Results for crystals of space group P-4m2 that contain phosphorus, formation energy, lattice parameter a, density and basal-plane lattice thermal conductivity at 300 K

The table lists the formation energy, lattice parameter a, density and basal-plane lattice thermal conductivity at 300 K of 7 crystals of space group P-4m2 that contain phosphorus. All values were calculated with PET-OMat-S in UPET.

```
crystal,formation energy (eV/atom),a (Å),density (g/cm³),basal-plane lattice thermal conductivity at 300 K (W/(m K))
In3AsP2,-0.23,4.2675,4.8,30.6
Ga3AsP2,-0.38,3.9501,4.4,31.9
Al2SbP,-0.32,4.1357,3.4,36.3
Al3GaAs2P2,-0.50,3.9733,3.4,44.7
Ga3InP4,-0.36,3.9662,4.2,46.6
Al3AsP2,-0.57,3.9461,2.8,46.9
AlBP2,-0.27,3.5020,2.6,94.4
```

- The lattice parameter a ranges from 3.5020 Å for AlBP2 to 4.2675 Å for In3AsP2.
- When the crystals are compared, a higher basal-plane lattice thermal conductivity at 300 K is usually matched by a smaller lattice parameter a.
- Against this tendency, the lattice parameter a of Al3GaAs2P2 (3.9733 Å) is larger than that of Ga3AsP2 (3.9501 Å), although Al3GaAs2P2 has a higher basal-plane lattice thermal conductivity at 300 K (44.7 W/(m K) against 31.9 W/(m K)).